The following table gives calculated band gaps for 9 crystals of three elements. The calculations used HSE06 as implemented in VASP. All structures had been relaxed with r2SCAN prior to the calculations reported here. Mean atomic masses in the table follow from the formulas and are not outputs of the calculations.

| crystal | structure | mean atomic mass (u) | band gap (eV) |
|---|---|---|---|
| InBiTe2 | R-3m | 144.8 | 0.00 |
| Cd2TeS | P4/mmm | 96.1 | 0.00 |
| GeSn3Se4 | Imma | 93.1 | 0.83 |
| Ga3SbAs2 | Cm | 80.1 | 0.73 |
| SnSeS | Pc | 76.6 | 2.40 |
| SiGe2Sn | Cm | 73.0 | 0.22 |
| HfSnS4 | Imma | 70.9 | 1.22 |
| LuVO4 | I4_1/amd | 48.3 | 4.48 |
| Al2CS | I-42d | 24.5 | 2.53 |

Where the band gap is larger, the mean atomic mass is usually lower. One departure from the trend concerns GeSn3Se4 and SiGe2Sn. The band gap is 0.83 eV for GeSn3Se4 and 0.22 eV for SiGe2Sn, while the mean atomic mass is 93.1 u and 73.0 u respectively, so the mean atomic mass of GeSn3Se4 is higher.